Calculated band gaps of crystals of three elements

For 19 crystals of three elements, the band gaps were calculated in ABINIT 10.8.3 with PBE+D2. The results are tabulated here. Structures: relaxed with PBE before these calculations. The mean atomic mass is not a calculated result. It follows from the formula.

```
crystal	mean atomic mass (u)	band gap (eV)
NaHO (Cmcm)	13.33	2.816
Mg3ZnO4 (P4/mmm)	25.29	2.465
YAl3O6 (R3)	26.58	4.970
K6SO5 (P31m)	28.89	1.755
K3SO2 (P3)	30.23	1.703
GaAlN2 (P3m1)	31.18	2.725
K3S2O (P3)	32.90	1.390
ScGaN2 (P3m1)	35.67	2.073
Sc3InN4 (P-43m)	38.21	2.172
YGaN2 (P3m1)	46.66	0.887
ScInN2 (P-4m2)	46.95	1.218
Ge3Sn3N8 (Pm)	49.01	0.571
GaInN2 (P3m1)	53.14	0.258
GaSbN2 (P3m1)	54.87	0.218
ScIn3N4 (P-43m)	55.68	1.058
NaMgSb (P4/nmm)	56.35	1.044
CdZnS2 (P-4m2)	60.48	1.362
ZnCdSe2 (P-4m2)	83.93	0.684
ZnCdTe2 (P-4m2)	108.25	0.716
```

- In most cases, the mean atomic mass is lower where the band gap is larger.
- CdZnS2 runs against this: its band gap is larger than that of Ge3Sn3N8 (1.362 eV against 0.571 eV), yet its mean atomic mass is higher (60.48 u against 49.01 u).
- Likewise, ZnCdTe2 has a larger band gap than GaSbN2 (0.716 eV, 0.218 eV), and still its mean atomic mass of 108.25 u is higher than the 54.87 u found for GaSbN2.
- GaSbN2 sits at the bottom in band gap with 0.218 eV. YAl3O6 sits at the top with 4.970 eV.
- Mean band gap: 2.516 eV for the 6 crystals that contain oxygen, 1.153 eV for the rest.